**Calculated maximum gap near the Fermi level and maximum atomic spin moment of point defects in crystals that contain fluorine**

Each row of the table corresponds to one of 6 point defects in crystals that contain fluorine and gives its maximum gap near the Fermi level and maximum atomic spin moment. The values were calculated with revPBE using SIESTA. The crystal structures used here had already been relaxed with PBEsol before these calculations were run.

| crystal | crystal structure | defect | max. gap near the Fermi level (eV) | max. spin moment of an atom (μB) |
|---|---|---|---|---|
| Li6MgF8 | Fm-3m | F vacancy (5-fold site), cell of 29 atoms | 5.387 | 0.280 |
| KMgF3 | cubic perovskite | Sb-doped, cell of 35 atoms | 3.148 | 0.604 |
| CsBrF4 | Immm | S-doped, cell of 24 atoms | 1.401 | 0.605 |
| MgF2 | Pa-3 | S-doped, cell of 24 atoms | 3.886 | 0.705 |
| CsNiF3 | P6_3/mmc | Cs vacancy, cell of 29 atoms | 1.612 | 1.735 |
| MnNiF4 | Cmmm | F vacancy (next to 1 Mn and 2 Ni), cell of 23 atoms | 0.545 | 4.585 |

The maximum gap near the Fermi level ranges from 0.545 eV for the F vacancy in MnNiF4 up to 5.387 eV for the F vacancy in Li6MgF8. Across the table, crystals with a larger maximum gap near the Fermi level tend to have a smaller maximum atomic spin moment, although the trend is not strict. Set against Sb-doped KMgF3, S-doped MgF2 breaks the pattern: with 3.886 eV its maximum gap near the Fermi level is larger than the 3.148 eV of Sb-doped KMgF3, but with 0.705 μB its maximum atomic spin moment is larger than the 0.604 μB of Sb-doped KMgF3. For the 3 crystals that contain magnesium, the mean maximum gap near the Fermi level comes to 4.140 eV, against 1.186 eV for the other entries.